The table lists the Poisson's ratio, mean nearest-neighbour distance and shear modulus of 13 crystals that contain tellurium, calculated with Stillinger-Weber in LAMMPS.

```
crystal        structure  Poisson's ratio  mean nearest-neighbour distance (Å)  shear modulus (GPa)
Zn5Te2Se2S           R3m             0.32                               2.4706                35.42
Zn4Cd6TeSe3S6         P1             0.28                               2.4564                34.47
Cd4TeSe2S          P-42m             0.26                               2.6052                29.40
ZnCd3TeSe3          P3m1             0.27                               2.5826                28.83
Cd8Te4SeS3          P3m1             0.27                               2.6114                25.71
Zn3CdTe3Se          P3m1             0.32                               2.6165                22.03
Zn3CdTe4           P-43m             0.32                               2.6672                21.64
Cd6Te5Se              Cm             0.29                               2.7428                21.29
Hg4TeSeS2             Pm             0.35                               2.5810                19.08
Zn3CdHg2Te6           Cm             0.33                               2.6892                18.69
Zn2HgTe3            P3m1             0.34                               2.6624                18.12
Cd2Hg2Te3Se         P3m1             0.32                               2.7358                18.05
ZnHg3Te4           P-4m2             0.35                               2.7432                15.45
```

Among the entries, the largest mean nearest-neighbour distance belongs to ZnHg3Te4, at 2.7432 Å, and the smallest to Zn4Cd6TeSe3S6, at 2.4564 Å. Across the table, mean nearest-neighbour distance and shear modulus tend to run in opposite directions: crystals with a larger mean nearest-neighbour distance mostly have a lower shear modulus. The tendency does not hold for Cd8Te4SeS3 relative to Hg4TeSeS2: with 2.6114 Å against 2.5810 Å, Cd8Te4SeS3 has the larger mean nearest-neighbour distance, but its shear modulus of 25.71 GPa is higher than that of Hg4TeSeS2, 19.08 GPa. ZnCd3TeSe3 (2.5826 Å) and Hg4TeSeS2 (2.5810 Å) are nearly matched in mean nearest-neighbour distance. Their shear modulus, by contrast, is 28.83 GPa and 19.08 GPa, respectively.